This page collects calculated change in volume per atom and maximum gap near the Fermi level for 10 point defects in crystals that contain sulfur. The calculations used r2SCAN+D3(BJ) in the unnamed code.

```
crystal   crystal structure                      defect  change in volume (%)  max. gap near the Fermi level (eV)
Zn3CdS4                P3m1  Sb-doped, cell of 32 atoms                  0.99                                 1.4
W2Se3S                 P3m1  Nb-doped, cell of 24 atoms                  0.50                                 0.8
Zr3Se4S2              P-3m1   P-doped, cell of 36 atoms                 -0.91                                 0.4
BiS2                   C2/m  Pb-doped, cell of 36 atoms                 -0.19                                 1.2
ZnGa2S4               P-42m  Au-doped, cell of 28 atoms                  1.42                                 2.0
InSbS                  C2/m   O-doped, cell of 36 atoms                 -0.90                                 1.1
Mo2SBr2                Cmcm  Se-doped, cell of 30 atoms                 -1.67                                 1.0
WMoS4                 P-3m1   P-doped, cell of 48 atoms                 -0.44                                 0.3
SiS2              CdI2 type                    5.56% Se                  1.20                                 1.6
CuCSN                   R3m  Br-doped, cell of 32 atoms                  3.73                                 1.2
```

Crystals with a larger maximum gap near the Fermi level mostly have a larger change in volume per atom as well. An example against the trend: Se-doped Mo2SBr2 has a maximum gap near the Fermi level of 1.0 eV, P-doped WMoS4 one of 0.3 eV. The change in volume per atom of Se-doped Mo2SBr2 is -1.67 %, which is smaller than -0.44 % for P-doped WMoS4. Br-doped CuCSN has the largest change in volume per atom here (3.73 %). Se-doped Mo2SBr2 has the smallest (-1.67 %).